## Crystals that contain caesium compared by minimum optical phonon frequency, electronic permittivity and formation energy

For 8 crystals that contain caesium, the minimum optical phonon frequency, electronic permittivity and formation energy below were calculated with PBEsol in Quantum ESPRESSO. Mean atomic masses are taken from the formula and were not calculated.

| crystal | min. optical phonon at Γ (cm⁻¹) | mean atomic mass (u) | electronic relative permittivity | formation energy (eV/atom) |
|---|---|---|---|---|
| Cs2BrF (Heusler) | -57 | 91.18 | 2.88 | -2.1324 |
| Cs2ZrI6 (Fm-3m) | 13 | 124.27 | 4.80 | -1.4800 |
| CsHfTlF6 (P3m1) | 21 | 69.97 | 2.63 | -3.2082 |
| Cs3RbCl4 (Im-3m) | 32 | 78.25 | 2.92 | -1.9966 |
| CsRbBr2 (P-3m1) | 46 | 94.55 | 2.64 | -1.8670 |
| CsCuO2 (Cmcm) | 55 | 57.11 | 3.93 | -1.0672 |
| CsLiSe (P4/nmm) | 55 | 72.94 | 4.60 | -1.2139 |
| CsSrH3 (cubic perovskite) | 65 | 44.71 | 3.44 | -0.4046 |

The electronic permittivity ranges from 2.63 for CsHfTlF6 to 4.80 for Cs2ZrI6. Crystals with a higher formation energy mostly have a higher electronic permittivity. Compare CsSrH3 and Cs2ZrI6: the formation energy is -0.4046 eV/atom against -1.4800 eV/atom, the electronic permittivity 3.44 against 4.80, so CsSrH3 combines a higher formation energy with an electronic permittivity that is lower. The table reports imaginary phonon frequencies as negative numbers, which mark the structure as unstable in this form.